This table covers 13 films with (001) faces and gives surface energy, electron affinity, ionisation energy and mean nearest-neighbour distance for each. The values come from PBE calculations run in Quantum ESPRESSO.

| crystal | crystal structure | film | surface energy (J/m²) | electron affinity (eV) | ionisation energy (eV) | mean nearest-neighbour distance (Å) |
|---|---|---|---|---|---|---|
| HfTiO4(001) | C2/m | 19.5 Å | 1.13 | 5.35 | 8.401 | 1.91 |
| ZrO2(001) | P2_1/c | 10.6 Å | 1.20 | 3.18 | 7.116 | 2.01 |
| HfO2(001) | P2_1/c | 13.1 Å | 1.43 | 3.22 | 7.048 | 2.03 |
| TaNO(001) | P2_1/c | 10.3 Å | 1.56 | 5.00 | 6.928 | 1.97 |
| Ga2O3(001) | C2/m | 17.1 Å | 1.02 | 5.80 | 6.780 | 1.88 |
| PbF2(001) | Pnma | 7.8 Å | 0.16 | 2.20 | 6.614 | 2.38 |
| MgTi2O5(001) | Cmcm | 15.2 Å | 1.07 | 3.90 | 6.108 | 1.87 |
| TlBr(001) | rock salt | 16.9 Å | 0.07 | 2.95 | 5.424 | 3.28 |
| PbTe(001) | rock salt | 16.4 Å | 0.17 | 3.76 | 4.644 | 3.16 |
| Co2SbAsS2(001) | P2_1 | 5.7 Å | 0.71 | 4.43 | 4.509 | 2.25 |
| SrCuO2(001) | Cmcm | 4.0 Å | 0.75 | 3.78 | 4.202 | 1.99 |
| Y2HfO5(001) | Cmcm | 5.4 Å | 1.30 | 1.52 | 4.039 | 2.07 |
| LuN(001) | rock salt | 9.5 Å | 1.18 | 2.96 | 3.268 | 2.28 |

Sort the rows by electron affinity, and the mean nearest-neighbour distance mostly falls. Compare PbTe(001) with Y2HfO5(001). The electron affinity is 3.76 eV for PbTe(001) and 1.52 eV for Y2HfO5(001). The mean nearest-neighbour distance is 3.16 Å and 2.07 Å. So PbTe(001) has the larger electron affinity and yet the larger mean nearest-neighbour distance. At the top for mean nearest-neighbour distance stands TlBr(001), with 3.28 Å. At the bottom stands MgTi2O5(001), with 1.87 Å. Compare PbTe(001) (electron affinity 3.76 eV, mean nearest-neighbour distance 3.16 Å) with SrCuO2(001) (electron affinity 3.78 eV, mean nearest-neighbour distance 1.99 Å). The electron affinity is nearly equal, the mean nearest-neighbour distance is not.